## Crystals of space group P6_3/mmc: densities

This brief covers 8 crystals of space group P6_3/mmc. Their densities, as listed in the table, were calculated with PBE in VASP. Unlike the other columns, the mean atomic mass is determined by the formula alone.

| crystal | density (g/cm³) | mean atomic mass (u) |
|---|---|---|
| TaRu4 | 13.23 | 117.0 |
| AlNi4 | 7.54 | 52.4 |
| Sb3O | 7.00 | 95.3 |
| SbSe | 5.05 | 100.4 |
| Cs3Sc2I9 | 4.04 | 116.5 |
| TiC3 | 3.51 | 21.0 |
| MgS3 | 2.89 | 30.1 |
| Ca3Ni | 2.55 | 44.7 |

The density ranges from 2.55 g/cm³ for Ca3Ni to 13.23 g/cm³ for TaRu4. Crystals with a higher density tend to have a higher mean atomic mass as well. The tendency does not hold for AlNi4 compared with Cs3Sc2I9. Although the density of AlNi4 is higher, 7.54 g/cm³ as opposed to 4.04 g/cm³, its mean atomic mass of 52.4 u is lower than the 116.5 u of Cs3Sc2I9. That Cs3Sc2I9 is less dense than AlNi4 while having heavier atoms is explained by the volume per atom alone. It amounts to 47.8 Å³ for Cs3Sc2I9, whereas AlNi4 has 11.5 Å³. TiC3 and Ca3Ni also do not follow the trend. The density is higher for TiC3 (3.51 g/cm³) than for Ca3Ni (2.55 g/cm³), while the mean atomic mass of TiC3 (21.0 u) is lower than that of Ca3Ni (44.7 u). In comparison with TiC3, the crystal Ca3Ni has heavier atoms yet a lower density. The reason is the volume per atom: 29.1 Å³ for Ca3Ni and 9.9 Å³ for TiC3. PBE usually gives volumes slightly larger than measured ones, and therefore densities that are slightly too low.